### Comparing crystals of space group I-4m2 by band gap and density

In this example, the unnamed code and PBE were used to calculate the band gap and density for 13 crystals of space group I-4m2, and the results are collected in the table below. Keep in mind that the mean atomic mass needs no calculation of this kind, since the formula already fixes it.

<table>
<tr><th>crystal</th><th>mean atomic mass (u)</th><th>band gap (eV)</th><th>density (g/cm³)</th></tr>
<tr><td>Ga3SbAs2</td><td>80.1</td><td>0.00</td><td>5.170</td></tr>
<tr><td>Al5P2</td><td>28.1</td><td>0.00</td><td>2.258</td></tr>
<tr><td>BeSi</td><td>18.5</td><td>0.00</td><td>2.063</td></tr>
<tr><td>Al3BSb2</td><td>55.9</td><td>0.00</td><td>3.937</td></tr>
<tr><td>Be2CdTe3</td><td>85.5</td><td>1.81</td><td>5.312</td></tr>
<tr><td>Al2BN3</td><td>17.8</td><td>2.99</td><td>3.286</td></tr>
<tr><td>Al2Ga3Sb5</td><td>87.2</td><td>0.24</td><td>4.816</td></tr>
<tr><td>Al2B3P5</td><td>24.1</td><td>0.62</td><td>2.655</td></tr>
<tr><td>InSb</td><td>118.3</td><td>0.00</td><td>6.938</td></tr>
<tr><td>AlB2As3</td><td>45.6</td><td>0.63</td><td>4.490</td></tr>
<tr><td>Al2BP3</td><td>26.3</td><td>0.90</td><td>2.477</td></tr>
<tr><td>Al2BAs3</td><td>48.3</td><td>0.84</td><td>3.980</td></tr>
<tr><td>Si3Br</td><td>41.0</td><td>0.00</td><td>2.630</td></tr>
</table>

- A clear trend appears in Al2BN3 2.99 eV, Al2BP3 0.90 eV, Al2BAs3 0.84 eV. Going down the group for the one element that changes, the band gap goes down at every step.
- Next, look at mean atomic mass against band gap. Here the values do not follow any clear pattern.
- Splitting the table into two groups helps. Those that contain antimony, 4 crystals in all, average 0.06 eV in band gap, compared with 0.87 eV for the rest.